Mean nearest-neighbour distance and density of crystals of space group P-62m

The following values of the mean nearest-neighbour distance and density refer to 11 crystals of space group P-62m and were obtained from PET-OMat-S+D3(BJ) calculations performed with UPET. Unlike the other columns, the mean atomic mass is obtained from the formula alone and not from the calculations.

| crystal | mean nearest-neighbour distance (Å) | density (g/cm³) | mean atomic mass (u) |
|---|---|---|---|
| AlB5N6 | 1.4868 | 2.4 | 13.8 |
| Ca6SeS5 | 2.8311 | 2.9 | 40.0 |
| Mg6SeS5 | 2.5681 | 3.0 | 32.1 |
| InB5N6 | 1.5179 | 3.5 | 21.1 |
| BaCl2 | 3.1510 | 3.9 | 69.4 |
| Ga3Se3N | 2.0582 | 4.0 | 65.7 |
| Zn6SeS5 | 2.4898 | 5.3 | 52.6 |
| BaNaBi | 3.3900 | 5.7 | 123.1 |
| Ca3Ag3As2P | 2.7787 | 5.7 | 69.4 |
| BaLiBi | 3.2870 | 6.0 | 117.8 |
| Cd6SeS5 | 2.7084 | 6.1 | 76.1 |

At the upper end of the mean nearest-neighbour distance values stands BaNaBi, with 3.3900 Å. At the lower end stands AlB5N6, with 1.4868 Å. Taken as a whole, the data suggest that a larger mean nearest-neighbour distance is usually accompanied by a higher mean atomic mass. An exception is Ca6SeS5 compared with Ga3Se3N: its mean nearest-neighbour distance is larger, 2.8311 Å against 2.0582 Å, yet its mean atomic mass, 40.0 u, is lower than the 65.7 u of Ga3Se3N.